Table of Debye temperature and volume per atom for crystals of four elements

The values below are Debye temperature and volume per atom of 13 crystals of four elements, computed with MACE-MPA-0 as implemented in MACE.

| crystal | structure | elastic Debye temperature (K) | volume per atom (Å³) |
|---|---|---|---|
| YAl2Cu3O6 | C2/m | 505.5 | 11.883 |
| ScNb2AlO8 | C222 | 476.5 | 12.862 |
| Lu2TaNbO8 | Immm | 452.6 | 13.026 |
| Ni2PtIrSi4 | Pm | 400.2 | 13.563 |
| SrHf2PbO6 | Pmm2 | 388.3 | 14.430 |
| MgZnRh4O8 | F-43m | 373.1 | 11.585 |
| YAl3P3N | Cm | 358.4 | 19.824 |
| MnFeBi2O6 | R-3 | 336.8 | 12.578 |
| ScHf3Al2Ga2 | C2/m | 331.9 | 18.518 |
| CaMnPBr | P4/mmm | 331.1 | 23.420 |
| Zn4TeSeO2 | P-42m | 251.2 | 18.166 |
| Sn4Pb2Se3S3 | P2/m | 204.1 | 27.292 |
| InCoAgSe3 | Cm | 167.3 | 25.696 |

The Debye temperature ranges from 167.3 K for InCoAgSe3 to 505.5 K for YAl2Cu3O6. Most crystals with a higher Debye temperature show a smaller volume per atom, although the pattern is not strict. Compare ScNb2AlO8 and MgZnRh4O8: the Debye temperature is 476.5 K for ScNb2AlO8 and 373.1 K for MgZnRh4O8, yet the volume per atom of ScNb2AlO8, 12.862 Å³, is larger than that of MgZnRh4O8, 11.585 Å³. MnFeBi2O6 and CaMnPBr have nearly the same Debye temperature, 336.8 K and 331.1 K, but clearly different volume per atom: 12.578 Å³ against 23.420 Å³. The mean Debye temperature is 207.5 K among the 3 crystals that contain selenium and 395.4 K among the others.

Calculations like these do not tell whether every listed crystal can be made. Some have never been made and exist only on paper.